For 10 crystals that contain gold, the densities of states near the Fermi level were obtained from LDA calculations carried out with SIESTA, and the results are collected in the following table. The atomic positions and cell shapes had been optimized beforehand with PBE+D3(BJ). The mean atomic mass is not a result of the calculations but follows directly from the chemical formula.

| crystal | mean atomic mass (u) | DOS within 0.2 eV of the Fermi level (states/eV per atom) |
|---|---|---|
| Ga2Au2TeSe3 (P3m1) | 112.2 | 0.7 |
| Cd2Au2O5 (P-3m1) | 77.6 | 0.6 |
| VAuO2 (R-3m) | 70.0 | 0.5 |
| Ga2Au2Se3S (P3m1) | 100.3 | 0.4 |
| GaAuTeSe (P-6m2) | 118.3 | 0.4 |
| TlAuS2 (P3m1) | 116.4 | 0.3 |
| ScAu2AsP2 (P-6m2) | 96.0 | 0.3 |
| AuBiH4 (Cmmm) | 68.3 | 0.2 |
| GaAuSeS (Pmm2) | 94.4 | 0.2 |
| AuBiAsBr (R3m) | 140.2 | 0.1 |

No clear relation between the mean atomic mass and the density of states near the Fermi level appears in this table. Of all the entries, Ga2Au2TeSe3 shows the highest density of states near the Fermi level (0.7 states/eV per atom) and AuBiAsBr the lowest (0.1 states/eV per atom).

Calculations of this kind do not show whether all of these crystals can be made, and some of them exist only on paper.